# Computed mean nearest-neighbour distance and surface energy for a set of films that contain zirconium

For 8 films that contain zirconium, the mean nearest-neighbour distance and surface energy given below were obtained from rigid-ion Morse calculations performed with LAMMPS.

| crystal | crystal structure | film | mean nearest-neighbour distance (Å) | surface energy (J/m²) |
|---|---|---|---|---|
| BaSrZr2O6(100) | I-42m | 8.7 Å | 2.17 | 2.0 |
| SrZrO3(100) | Pnma | 11.6 Å | 2.16 | 1.9 |
| CaZrO3(100) | Pnma | 8.7 Å | 2.12 | 2.1 |
| ZrO2(010) | P2_1/c | 13.1 Å | 2.08 | 3.9 |
| ZrTi3O8(100) | Cmmm | 9.9 Å | 1.91 | 1.8 |
| ZrTiO4(110) | Pmc2_1 | 10.8 Å | 1.90 | 0.8 |
| ZrGeO4(010) | P2_1/m | 3.7 Å | 1.80 | 1.4 |
| ZrSiO4(001) | I4_1/a | 5.2 Å | 1.71 | 1.7 |

- The mean nearest-neighbour distance ranges from 1.71 Å for ZrSiO4(001) to 2.17 Å for BaSrZr2O6(100).
- In general, a larger mean nearest-neighbour distance is accompanied by a higher surface energy.
- One departure from the trend involves BaSrZr2O6(100) and ZrO2(010): BaSrZr2O6(100) has the larger mean nearest-neighbour distance of the two (2.17 Å versus 2.08 Å) but the lower surface energy (2.0 J/m² versus 3.9 J/m²).